### Crystals that contain chlorine: calculated volume per atom, density and Young's modulus

This table holds calculated values, not measured ones: the volume per atom, density and Young's modulus of 6 crystals that contain chlorine, obtained with rVV10 in VASP. The mean atomic mass is not a result of the calculations. It follows from the formula.

| crystal | structure | mean atomic mass (u) | volume per atom (Å³) | density (g/cm³) | Young's modulus (GPa) |
|---|---|---|---|---|---|
| MnCl2 | R-3m | 41.9 | 22.603 | 3.08 | 30.8 |
| CdCl2 | R-3m | 61.1 | 25.303 | 4.01 | 29.8 |
| VCl2 | C2/m | 40.6 | 20.970 | 3.22 | 38.0 |
| CdNiCl4 | C2/m | 52.2 | 22.436 | 3.86 | 36.5 |
| CoCl2 | R-3m | 43.3 | 20.685 | 3.47 | 29.1 |
| SnCl2 | CdI2 type | 63.2 | 29.775 | 3.52 | 21.9 |

I find the highest Young's modulus for VCl2, 38.0 GPa, and the lowest for SnCl2, 21.9 GPa. Crystals with a higher Young's modulus mostly have a lower mean atomic mass. CdCl2 and CoCl2 go against this: with 29.8 GPa against 29.1 GPa, CdCl2 has the higher Young's modulus, while its mean atomic mass (61.1 u) is higher than that of CoCl2 (43.3 u).